# Crystals of two elements: maximum zone-centre phonon frequency without LO shift, mean nearest-neighbour distance and minimum optical phonon frequency

For 10 crystals of two elements, the maximum zone-centre phonon frequency without LO shift, mean nearest-neighbour distance and minimum optical phonon frequency were calculated with PBEsol+D3(BJ). The calculations were run in GPAW 26.7.0, and the results are collected in the table below.

| crystal | structure | max. phonon at Γ, no LO shift (cm⁻¹) | mean nearest-neighbour distance (Å) | min. optical phonon at Γ (cm⁻¹) |
|---|---|---|---|---|
| BN | wurtzite | 1125.45 | 1.5537 | 469.63 |
| MgB2 | P6/mmm | 706.62 | 1.9916 | 361.35 |
| Al2Cu | antifluorite | 305.41 | 2.4565 | 281.48 |
| Li3N | P6_3/mmc | 656.34 | 2.0204 | 247.09 |
| GeO2 | rutile | 850.37 | 1.8857 | 135.27 |
| ZnO | wurtzite | 544.96 | 1.9583 | 85.32 |
| SrGa2 | P6/mmm | 237.89 | 2.7696 | 73.56 |
| Cu2O | Pn-3m | 688.78 | 1.8237 | 59.29 |
| GaSe | P-6m2 | 319.30 | 2.4385 | 25.88 |
| Ga4C | Pm-3m | 460.43 | 2.3110 | -70.45 |

Crystals with a larger mean nearest-neighbour distance tend to have a lower maximum zone-centre phonon frequency without LO shift. The tendency does not hold for MgB2 and ZnO. Of the two, MgB2 has the larger mean nearest-neighbour distance, at 1.9916 Å compared with 1.9583 Å. Its maximum zone-centre phonon frequency without LO shift, however, is higher: 706.62 cm⁻¹ compared with 544.96 cm⁻¹. The mean nearest-neighbour distance ranges from 1.5537 Å for BN to 2.7696 Å for SrGa2. Negative entries in the phonon table are to be read as imaginary frequencies. An imaginary frequency means that the structure cannot remain stable in this form.